# A comparison of mean nearest-neighbour distance and formation energy across crystals that contain tantalum

Using PBEsol in CP2K, I worked out the mean nearest-neighbour distance and formation energy for 19 crystals that contain tantalum, and these calculated values make up the table below. The mean atomic mass is fixed by the formula, so it is not one of the calculated results.

| crystal | structure | mean nearest-neighbour distance (Å) | mean atomic mass (u) | formation energy (eV/atom) |
|---|---|---|---|---|
| TaNbO5 | I4mm | 1.90 | 50.55 | -2.6841 |
| LiTaO3 | R3c | 1.94 | 47.18 | -2.8644 |
| LaScTa2O8 | Cm | 1.97 | 56.15 | -3.2526 |
| TaVCN | P31m | 2.13 | 64.48 | -0.8140 |
| Ta6CN2 | P312 | 2.15 | 125.08 | -1.0126 |
| K2TaNbO6 | P4/mmm | 2.16 | 44.80 | -2.7118 |
| Ca2ZrTaO6 | P4/mmm | 2.16 | 44.83 | -3.0812 |
| TaMoCN | P4/mmm | 2.16 | 75.73 | -0.5727 |
| Ta2Se5 | C2/m | 2.42 | 108.11 | -0.3150 |
| Ta3NbP4 | C2 | 2.52 | 94.96 | -1.0522 |
| Ta4CoP | P4/mcc | 2.53 | 135.62 | -0.5243 |
| ZrTa3Si8 | Amm2 | 2.53 | 71.56 | -0.4300 |
| TaNbCo6 | Fm-3m | 2.54 | 78.43 | -0.1868 |
| Ta2Al3Pt | P6_3/mmc | 2.62 | 106.32 | -0.6118 |
| Ta2VAl9 | Fmmm | 2.68 | 54.64 | -0.2946 |
| TiTa2Al9 | Fmmm | 2.70 | 54.38 | -0.3502 |
| Ta3As5 | Pmmm | 2.72 | 114.68 | -0.1219 |
| HfTa2NbMo4 | P4/mmm | 2.78 | 127.14 | -0.1374 |
| TaNb3 | Fm-3m | 2.84 | 114.92 | -0.0026 |

Broadly speaking, the mean nearest-neighbour distance and the formation energy rise together, though there are some exceptions. Ta2Al3Pt and Ta2Se5 are a case where the tendency fails, since Ta2Al3Pt has the larger mean nearest-neighbour distance (2.62 Å compared with 2.42 Å) but a formation energy that is lower (-0.6118 eV/atom compared with -0.3150 eV/atom).

Likewise, K2TaNbO6 has a larger mean nearest-neighbour distance than TaVCN (2.16 Å and 2.13 Å respectively), but the formation energy of K2TaNbO6 is lower, with -2.7118 eV/atom against -0.8140 eV/atom. Of the crystals in the table, TaNb3 has the largest mean nearest-neighbour distance (2.84 Å) and TaNbO5 has the smallest mean nearest-neighbour distance (1.90 Å). Ta6CN2 (mean nearest-neighbour distance 2.15 Å) and K2TaNbO6 (mean nearest-neighbour distance 2.16 Å) are nearly identical in mean nearest-neighbour distance but not in formation energy, which is -1.0126 eV/atom and -2.7118 eV/atom respectively.